The table below lists the minimum direct gaps of 10 crystals of three elements, calculated with HSEsol+SOC in the unnamed code. The crystal structures were relaxed beforehand with r2SCAN. The mean atomic mass is not a product of the calculations. It is fixed by the chemical formula.

\begin{tabular}{lrr}
\hline
crystal & minimum direct gap (eV) & mean atomic mass (u) \\
\hline
Cd5Te2Se3 (R3m) & 0.56 & 105 \\
BaZrSe3 (cubic perovskite) & 0.89 & 93 \\
Zn5Te2Se3 (R3m) & 1.11 & 82 \\
Al5Sb4As (R3m) & 0.80 & 70 \\
Ca4TeSe3 (Pm-3m) & 2.51 & 66 \\
Mg4TeSe3 (Pm-3m) & 1.78 & 58 \\
BaZrO3 (cubic perovskite) & 4.82 & 55 \\
Si5SnN8 (Pm) & 4.63 & 27 \\
ScBN2 (R3m) & 3.88 & 21 \\
AlBN2 (R3m) & 5.29 & 16 \\
\hline
\end{tabular}

AlBN2 shows the largest minimum direct gap, 5.29 eV, whereas Cd5Te2Se3 shows the smallest, 0.56 eV. In most cases, a crystal with a higher mean atomic mass has a smaller minimum direct gap. Comparing BaZrO3 with ScBN2 gives a counterexample. The mean atomic mass is higher for BaZrO3 (55 u against 21 u), while the minimum direct gap is larger (4.82 eV against 3.88 eV). The 3 crystals that contain nitrogen have a mean minimum direct gap of 4.60 eV, the remaining ones a mean of 1.78 eV.